## Values of mean nearest-neighbour distance and density in a set of crystals that contain indium

The table lists the mean nearest-neighbour distance and density of 12 crystals that contain indium, calculated with PET-MAD-S 1.6+D3(BJ) in UPET 0.3.1.

| crystal | structure | mean nearest-neighbour distance (Å) | density (g/cm³) |
|---|---|---|---|
| ScAlInN3 | Imm2 | 2.12 | 5.96 |
| Al5InAs6 | P3m1 | 2.46 | 4.12 |
| GaIn2SbAs2 | Imm2 | 2.59 | 5.62 |
| YSc2InN4 | Cmme | 2.27 | 5.86 |
| GaInHgTe4 | I-4 | 2.69 | 6.41 |
| AlInAsP | Pmn2_1 | 2.43 | 4.33 |
| AlIn2BP4 | Cm | 2.22 | 4.01 |
| YGaIn2N4 | Cm | 2.06 | 6.15 |
| AlIn2AsP2 | Cm | 2.45 | 4.47 |
| AlIn5As6 | P3m1 | 2.58 | 5.38 |
| AlIn3Sb2P2 | C2 | 2.55 | 4.98 |
| NaIn2AgS4 | I-4 | 2.50 | 4.04 |

Compared across the table, density and mean nearest-neighbour distance follow no evident pattern. The mean nearest-neighbour distance is largest for GaInHgTe4, at 2.69 Å, and smallest for YGaIn2N4, at 2.06 Å.